The table below lists the electronic permittivity and static permittivity of 6 crystals that contain oxygen, calculated with PBE in VASP. You do not need a calculation for the mean atomic mass: it is determined by the formula alone.

| crystal | structure | mean atomic mass (u) | electronic relative permittivity | static relative permittivity |
|---|---|---|---|---|
| SrCaTi2O6 | Amm2 | 31.94 | 5.4 | 65.27 |
| BaSrHfTiO6 | Pmm2 | 54.73 | 5.0 | 63.83 |
| ScNbO4 | P2/c | 33.64 | 5.4 | 28.32 |
| Ba2Br2O | Cmmm | 90.09 | 3.7 | 13.28 |
| MgZnO2 | R3m | 30.42 | 3.8 | 7.81 |
| NaO | Immm | 19.49 | 2.4 | 5.26 |

As a tendency, a crystal with a higher static permittivity also has a higher electronic permittivity. Not every pair fits. Take BaSrHfTiO6 (static permittivity 63.83, electronic permittivity 5.0) and ScNbO4 (static permittivity 28.32, electronic permittivity 5.4): BaSrHfTiO6 has the higher static permittivity, yet its electronic permittivity is lower.